The table below lists the maximum atomic spin moment and maximum gap near the Fermi level of 12 point defects in crystals that contain oxygen, calculated with vdW-DF-C09 in SIESTA 5.4.2. Before these calculations, all structures were relaxed with PBE.

```
crystal    crystal structure                                      defect  max. spin moment of an atom (μB)  max. gap near the Fermi level (eV)
ScFeBi2O6                 R3                  Ni-doped, cell of 40 atoms                              3.98                                 0.5
Zr2HfSiO8               Cmmm                   V-doped, cell of 48 atoms                              1.00                                 0.7
MnSnO3                   R-3         Sn-on-Mn antisite, cell of 40 atoms                              4.51                                 0.8
AlGaIn2O6                 R3                  Hg-doped, cell of 40 atoms                              0.14                                 1.1
MgZnGa4O8              F-43m                Ga vacancy, cell of 27 atoms                              0.47                                 2.0
Cs3As5O9                P31m  As vacancy (site 2 of 2), cell of 33 atoms                              0.56                                 2.5
Zr3HfO8                 Amm2                                     6.25% N                              0.61                                 2.8
YTaO4                   P2/c                 Y vacancy, cell of 23 atoms                              0.49                                 3.2
SiGeO4                C222_1            F interstitial, cell of 25 atoms                              0.24                                 3.8
ScBO3                   R-3c                  Zn-doped, cell of 40 atoms                              0.17                                 4.0
Si2GeO6                   C2                   B-doped, cell of 36 atoms                              0.24                                 4.1
MgSiO3                  C2/m                  Li-doped, cell of 30 atoms                              0.18                                 4.4
```

With 4.51 μB, the maximum atomic spin moment of the Sn-on-Mn antisite in MnSnO3 is the largest in the table. That of Hg-doped AlGaIn2O6, 0.14 μB, is the smallest. A crystal with a larger maximum gap near the Fermi level usually has a smaller maximum atomic spin moment, with some exceptions. The comparison of the Y vacancy in YTaO4 with Hg-doped AlGaIn2O6 departs from the trend: the maximum gap near the Fermi level is 3.2 eV for the Y vacancy in YTaO4 and 1.1 eV for Hg-doped AlGaIn2O6, but the maximum atomic spin moment is 0.49 μB and 0.14 μB, so the Y vacancy in YTaO4 has the larger value. A further exception is Zr3HfO8 with 6.25% N against the Ga vacancy in MgZnGa4O8: its maximum gap near the Fermi level is larger (2.8 eV against 2.0 eV), yet its maximum atomic spin moment is larger (0.61 μB against 0.47 μB).